For this exercise we took 9 crystals that contain yttrium and calculated their band gap and formation energy with AM05, using Quantum ESPRESSO. The results are in the table. Band gaps from AM05 usually fall below the measured values.

| crystal | structure | band gap (eV) | formation energy (eV/atom) |
|---|---|---|---|
| YGaN2 | P4/mmm | 0.000 | -0.6620 |
| YInN2 | P4/mmm | 0.000 | -0.7173 |
| YAlN2 | P4/mmm | 0.412 | -1.0339 |
| LiYRhSb | F-43m | 0.850 | -0.8386 |
| YTlO3 | R32 | 1.116 | -2.0401 |
| YNbO4 | P-4m2 | 1.694 | -2.9236 |
| YInO3 | R32 | 2.652 | -2.5064 |
| La2LuYO6 | P3m1 | 3.448 | -3.4052 |
| YAlO3 | R32 | 4.173 | -3.0567 |

As a rule, a higher formation energy went along with a smaller band gap in this table. The rule was a tendency, and it had exceptions. The trend did not hold for every pair. LiYRhSb had the higher formation energy (-0.8386 eV/atom against -1.0339 eV/atom), yet its band gap (0.850 eV) was larger than that of YAlN2 (0.412 eV).